### Results for potassium-doped crystals: maximum gap near the Fermi level and change in volume per atom

The table lists 13 potassium-doped crystals with their maximum gap near the Fermi level and change in volume per atom. All values were calculated with r2SCAN in the unnamed code.

| crystal | crystal structure | defect | max. gap near the Fermi level (eV) | change in volume (%) |
|---|---|---|---|---|
| BaTe2O6 | Cmcm | K-doped, cell of 36 atoms | 1.66 | 0.96 |
| Sr4Te3S | Pm-3m | K-doped, cell of 32 atoms | 2.39 | 0.36 |
| Cs2MnTe2 | C2/c | K-doped, cell of 30 atoms | 2.57 | −1.25 |
| LiO | P6_3/mmc | K-doped, cell of 32 atoms | 2.58 | 11.57 |
| SrSc2O4 | Cmcm | K-doped, cell of 42 atoms | 3.15 | 0.55 |
| Na2PS3 | C2/m | K-doped, cell of 36 atoms | 3.19 | 2.86 |
| LiNbO3 | R3c | K-doped, cell of 40 atoms | 3.68 | 5.09 |
| SrSiO3 | cubic perovskite | K-doped, cell of 40 atoms | 3.80 | −0.14 |
| SrMoO4 | I4_1/a | K-doped, cell of 48 atoms | 4.11 | 1.04 |
| SrHfO3 | I4/mcm | K-doped, cell of 30 atoms | 4.66 | 0.84 |
| Na2H6SeSO10 | P1 | K-doped, cell of 40 atoms | 4.79 | 5.61 |
| Li2O | antifluorite | K-doped, cell of 48 atoms | 5.71 | 6.45 |
| RbCOF3 | P2_1/c | K-doped, cell of 48 atoms | 7.19 | −1.43 |

The largest maximum gap near the Fermi level belongs to K-doped RbCOF3, at 7.19 eV. The smallest belongs to K-doped BaTe2O6, at 1.66 eV. No clear link between the change in volume per atom and the maximum gap near the Fermi level appears in these results. The 3 crystals that contain tellurium have a mean maximum gap near the Fermi level of 2.21 eV. The others have a mean of 4.29 eV.